**Work function and density of states near the Fermi level of films that contain nickel**

rVV10 calculations performed in VASP 6.6.1 provide the work function and density of states near the Fermi level of the 7 films that contain nickel collected here. All values refer to crystal structures that had been relaxed with PBE in an earlier step.

\begin{tabular}{lrrrr}
\hline
crystal & crystal structure & film & work function (eV) & DOS within 0.2 eV of the Fermi level (states/eV per atom) \\
\hline
NiPtSi2(010) & Pmc2\_1 & 17.6 Å & 4.89 & 0.4 \\
SrNi2As2(101) & I4/mmm & 7.7 Å & 4.43 & 0.6 \\
NiPd2IrGe2(010) & P2\_1/m & 3.8 Å & 4.99 & 0.7 \\
Hf2NiRu(110) & Heusler & 6.8 Å & 4.37 & 0.8 \\
Fe3Ni2Sb10(001) & – & 8 Å, Ni at the surface & 4.58 & 0.9 \\
VCo2NiSi2(100) & Pmn2\_1 & 5.4 Å & 4.91 & 1.0 \\
NiRu5(100) & Pmn2\_1 & 8.1 Å & 4.79 & 1.6 \\
\hline
\end{tabular}

The highest density of states near the Fermi level in the table belongs to NiRu5(100) (1.6 states/eV per atom), the lowest density of states near the Fermi level to NiPtSi2(010) (0.4 states/eV per atom). Neither a rising nor a falling trend of the density of states near the Fermi level with the work function can be identified in these data. For NiPtSi2(010) and VCo2NiSi2(100), the work function is almost the same (4.89 eV versus 4.91 eV), whereas the density of states near the Fermi level differs clearly (0.4 states/eV per atom versus 1.0 states/eV per atom).